This table gives calculated values of the minimum direct gap and ionisation energy for 8 films with (110) faces. The calculations were carried out with PW91 in Quantum ESPRESSO 7.5. Structural relaxation was done separately, with PBEsol, before the properties were calculated.

| crystal | crystal structure | film | minimum direct gap (eV) | ionisation energy (eV) |
|---|---|---|---|---|
| TlBr(110) | rock salt | 4.6 Å | 3.46 | 5.731 |
| GaSb(110) | zinc blende | 10.8 Å | 0.75 | 4.509 |
| LiAgCl2(110) | – | 7 Å, Ag at the surface | 2.39 | 6.070 |
| YScN2(110) | P4/mmm | 4.7 Å | 0.38 | 2.808 |
| SiGe(110) | zinc blende | 3.9 Å, H-capped | 2.17 | 5.048 |
| HgS(110) | zinc blende | 10.4 Å | 0.50 | 5.525 |
| InAs(110) | zinc blende | 12.9 Å | 0.56 | 4.870 |
| InP(110) | zinc blende | 8.3 Å | 1.29 | 5.248 |

- A higher ionisation energy usually goes together with a larger minimum direct gap in this table.
- Not every pair follows this rule. With 5.525 eV against 4.509 eV, HgS(110) has a higher ionisation energy than GaSb(110), but its minimum direct gap is smaller: 0.50 eV compared with 0.75 eV.
- In this set, LiAgCl2(110) stands at the top in ionisation energy, with 6.070 eV, and YScN2(110) at the bottom, with 2.808 eV.